The table lists 10 films that contain aluminium with their minimum direct gap, electron affinity and ionisation energy. All values were calculated with PBE in GPAW. Structural relaxation was done first, with PBEsol, not with the method used for the values here.

```
crystal,crystal structure,film,minimum direct gap (eV),electron affinity (eV),ionisation energy (eV)
Al4Ga2Bi3Sb3(11-20),–,"9 Å, Bi at the surface",1.019,3.8,4.3
Al2CO(11-20),R3m,6.5 Å,0.367,4.6,5.0
AlGa2P2N(100),Imm2,5.4 Å,0.359,4.8,5.0
AlGaSbP(11-20),P3m1,4.1 Å,1.734,3.7,5.3
Al2GaAs2P(100),Imm2,9.9 Å,1.269,4.5,5.3
AlGaInN3(100),P2_1,9.8 Å,1.398,4.0,5.4
Al2InP3(11-20),P3m1,7.9 Å,1.575,4.1,5.5
AlP(10-10),wurtzite,10.0 Å,1.937,3.9,5.7
Al3GaP4(010),Cm,7.7 Å,1.883,3.9,5.8
ScAlO3(11-20),R3c,10.1 Å,3.857,2.9,6.7
```

Compare the ionisation energy with the minimum direct gap. In most cases the crystal whose ionisation energy is higher also has the larger minimum direct gap. AlGa2P2N(100) is an exception. Its ionisation energy is higher than that of Al4Ga2Bi3Sb3(11-20) (5.0 eV against 4.3 eV). Yet its minimum direct gap is smaller: 0.359 eV against 1.019 eV.